The table below lists the ionisation energy, electron affinity and minimum direct gap of 9 films with (001) faces. I calculated all values with optB88-vdW in SIESTA 5.4.2. I did not relax the structures again, as this had been done beforehand with PBE.

| crystal | crystal structure | film | ionisation energy (eV) | electron affinity (eV) | minimum direct gap (eV) |
|---|---|---|---|---|---|
| ScN(001) | rock salt | 4.5 Å | 3.33 | 2.778 | 0.6 |
| ZnSnO3(001) | C2/m | 6.0 Å | 7.66 | 5.844 | 1.9 |
| HfTiO4(001) | C2/m | 19.5 Å | 8.36 | 5.396 | 3.0 |
| KNa2I3(001) | – | 11 Å, Na at the surface | 5.97 | 2.516 | 3.5 |
| ZrGeO4(001) | I4_1/a | 8.0 Å | 7.56 | 4.045 | 3.5 |
| KI(001) | – | 11 Å, K at the surface | 5.53 | 1.415 | 4.1 |
| Rb2KI3(001) | – | 11 Å, Rb at the surface | 5.30 | 1.156 | 4.1 |
| Cs2KI3(001) | – | 11 Å, Cs at the surface | 4.80 | 0.544 | 4.3 |
| BaWO4(001) | I4_1/a | 9.7 Å | 6.81 | 2.380 | 4.4 |

In most cases, the crystal with the larger minimum direct gap has the smaller electron affinity. One counterexample is HfTiO4(001) compared with ScN(001). Its minimum direct gap is larger (3.0 eV versus 0.6 eV), while its electron affinity is larger (5.396 eV versus 2.778 eV). The minimum direct gap ranges from 0.6 eV for ScN(001) up to 4.4 eV for BaWO4(001). Averaged over the 4 crystals that contain potassium, the minimum direct gap is 4.0 eV. The remaining crystals average 2.7 eV.